## Computed densities of states near the Fermi level of selected crystals that contain selenium

This file covers 7 crystals that contain selenium. Their densities of states near the Fermi level are results of calculations with PBE+U in GPAW, not measured values. The geometries used here were obtained from an earlier relaxation with PBEsol. The column of mean atomic mass is computed from composition, not from the calculations.

<table>
<tr><th>crystal</th><th>structure</th><th>mean atomic mass (u)</th><th>DOS within 0.2 eV of the Fermi level (states/eV per atom)</th></tr>
<tr><td>La2VCoSe6</td><td>P4/mmm</td><td>86</td><td>0.354</td></tr>
<tr><td>CoSbSe3</td><td>P4mm</td><td>84</td><td>0.821</td></tr>
<tr><td>VCuTeSe</td><td>Pmm2</td><td>80</td><td>0.135</td></tr>
<tr><td>VGaSe4</td><td>Cmmm</td><td>73</td><td>0.529</td></tr>
<tr><td>VCuSeS</td><td>Pmm2</td><td>56</td><td>0.080</td></tr>
<tr><td>ZnCoSeO</td><td>P3m1</td><td>55</td><td>0.178</td></tr>
<tr><td>VCuSeO</td><td>Pmm2</td><td>52</td><td>0.040</td></tr>
</table>

Of the crystals listed, CoSbSe3 has the highest density of states near the Fermi level (0.821 states/eV per atom) and VCuSeO the lowest (0.040 states/eV per atom). As a tendency, the density of states near the Fermi level is higher for crystals whose mean atomic mass is higher. One case that departs from this is La2VCoSe6, whose mean atomic mass of 86 u exceeds the 84 u of CoSbSe3, while its density of states near the Fermi level of 0.354 states/eV per atom is lower than the 0.821 states/eV per atom of CoSbSe3. Of the crystals listed, 3 contain copper. Their mean density of states near the Fermi level is 0.085 states/eV per atom, against 0.470 states/eV per atom for the remainder.